## Density and Debye temperature of crystals that contain sodium

The values below are calculated, not measured. They give the density and Debye temperature of 8 crystals that contain sodium, from MACE-MPA-0 runs in MACE 0.3.16.

| crystal | structure | density (g/cm³) | elastic Debye temperature (K) |
|---|---|---|---|
| Na2SnO3 | Cmcm | 3.8 | 335.15 |
| NaLi3Cu4O4 | Imm2 | 3.8 | 379.71 |
| Na8TiSn3O12 | C2 | 4.4 | 493.45 |
| NaMn2InTe4 | I-42m | 4.4 | 136.89 |
| Na2In2SeO3 | Imm2 | 4.9 | 258.23 |
| NaSbTeSe | R3m | 4.9 | 184.49 |
| NaTaO3 | R3c | 6.8 | 466.97 |
| NaLiIr2O4 | P2/m | 9.1 | 323.43 |

In this table, the Debye temperature and the density show no clear relation.